Computed values of mean nearest-neighbour distance, formation energy and density for crystals of space group I4/mmm that contain arsenic

For 14 crystals of space group I4/mmm that contain arsenic, the mean nearest-neighbour distance, formation energy and density were calculated with PET-OMat-S, using UPET 0.3.1, and the results are collected in the following table. The mean atomic mass is not a result of the calculations but follows directly from the chemical formula.

<table>
<tr><th>crystal</th><th>mean nearest-neighbour distance (Å)</th><th>formation energy (eV/atom)</th><th>density (g/cm³)</th><th>mean atomic mass (u)</th></tr>
<tr><td>BaMn2As2</td><td>2.593</td><td>−0.567</td><td>6.520</td><td>79</td></tr>
<tr><td>BaMnBiAs</td><td>2.978</td><td>−0.515</td><td>6.685</td><td>119</td></tr>
<tr><td>Na5Cd2As3</td><td>2.957</td><td>−0.339</td><td>3.840</td><td>56</td></tr>
<tr><td>CsRb4Ca2As3</td><td>3.437</td><td>−0.532</td><td>3.396</td><td>78</td></tr>
<tr><td>SrCo2As2</td><td>2.518</td><td>−0.605</td><td>6.433</td><td>71</td></tr>
<tr><td>Rb5Cd2As3</td><td>3.327</td><td>−0.174</td><td>4.183</td><td>88</td></tr>
<tr><td>SrFe2As2</td><td>2.520</td><td>−0.522</td><td>6.303</td><td>70</td></tr>
<tr><td>Cs5Cd2As3</td><td>3.420</td><td>−0.156</td><td>4.856</td><td>111</td></tr>
<tr><td>SrNi2As2</td><td>2.557</td><td>−0.658</td><td>6.571</td><td>71</td></tr>
<tr><td>NdPd2As2</td><td>2.689</td><td>−0.842</td><td>8.645</td><td>101</td></tr>
<tr><td>LaCo2As2</td><td>2.520</td><td>−0.751</td><td>7.742</td><td>81</td></tr>
<tr><td>BaFe2As2</td><td>2.555</td><td>−0.526</td><td>6.577</td><td>80</td></tr>
<tr><td>K5Cd2As3</td><td>3.216</td><td>−0.250</td><td>3.402</td><td>65</td></tr>
<tr><td>Zr4As4C</td><td>2.527</td><td>−0.441</td><td>4.706</td><td>75</td></tr>
</table>

As a rule, though not without exceptions, the formation energy is lower for those crystals whose density is higher. Exceptions do occur. For Cs5Cd2As3, a density of 4.856 g/cm³ is found together with a formation energy of −0.156 eV/atom, and for CsRb4Ca2As3, a density of 3.396 g/cm³ together with a formation energy of −0.532 eV/atom. Thus Cs5Cd2As3 has the higher density, but its formation energy is higher. A similar density does not guarantee a similar formation energy. For CsRb4Ca2As3 and K5Cd2As3, the density is 3.396 g/cm³ and 3.402 g/cm³, but the formation energy is −0.532 eV/atom and −0.250 eV/atom. The table may be divided into the 4 crystals that contain cadmium and the others. The mean formation energy is −0.230 eV/atom in the first group and −0.596 eV/atom in the second. Of the crystals listed, Cs5Cd2As3 has the highest formation energy (−0.156 eV/atom), while NdPd2As2 has the lowest formation energy (−0.842 eV/atom).